### Progress table: mean nearest-neighbour distance, maximum zone-centre phonon frequency without LO shift, minimum optical phonon frequency and density of crystals of two elements

I have now computed mean nearest-neighbour distance, maximum zone-centre phonon frequency without LO shift, minimum optical phonon frequency and density for 14 crystals of two elements with PBEsol+SOC, running the unnamed code, and the results are collected in the following table.

| crystal | structure | mean nearest-neighbour distance (Å) | max. phonon at Γ, no LO shift (cm⁻¹) | min. optical phonon at Γ (cm⁻¹) | density (g/cm³) |
|---|---|---|---|---|---|
| WO3 | ReO3 type | 1.8990 | 574.0 | -276 | 7.0 |
| TiO2 | P4_2/nmc | 1.8861 | 667.9 | -99 | 4.6 |
| In2O | Pn-3m | 2.1750 | 314.6 | -86 | 6.4 |
| Li2O | Pn-3m | 1.7917 | 740.2 | -82 | 1.4 |
| SnO2 | P4_2/nmc | 2.0321 | 703.4 | -36 | 7.3 |
| Ag2O | Pn-3m | 2.0375 | 563.2 | 43 | 7.4 |
| Au3Bi | Fm-3m | 2.9572 | 81.8 | 56 | 16.7 |
| Cu2O | Pn-3m | 1.8285 | 651.2 | 68 | 6.3 |
| HfO2 | P4_2/nmc | 2.0600 | 663.7 | 74 | 10.6 |
| Na3Bi | Fm-3m | 3.3014 | 152.4 | 75 | 4.2 |
| YB6 | Pm-3m | 1.8166 | 1363.6 | 107 | 3.8 |
| ZrO2 | P4_2/nmc | 2.0734 | 639.6 | 115 | 6.2 |
| Li3Bi | Fm-3m | 2.8818 | 318.2 | 164 | 5.2 |
| LaB6 | Pm-3m | 1.8470 | 1286.8 | 186 | 4.8 |

I find the largest mean nearest-neighbour distance for Na3Bi, at 3.3014 Å, and the smallest mean nearest-neighbour distance for Li2O, at 1.7917 Å. Broadly, a crystal with a higher maximum zone-centre phonon frequency without LO shift has a smaller mean nearest-neighbour distance in these results. The trend fails for SnO2 and Cu2O. SnO2 leads in maximum zone-centre phonon frequency without LO shift, 703.4 cm⁻¹ to 651.2 cm⁻¹, and yet its mean nearest-neighbour distance of 2.0321 Å is larger than the 1.8285 Å of Cu2O.

A note on the phonon table: I give imaginary frequencies as negative values. Wherever one appears, the structure is not stable in the form shown.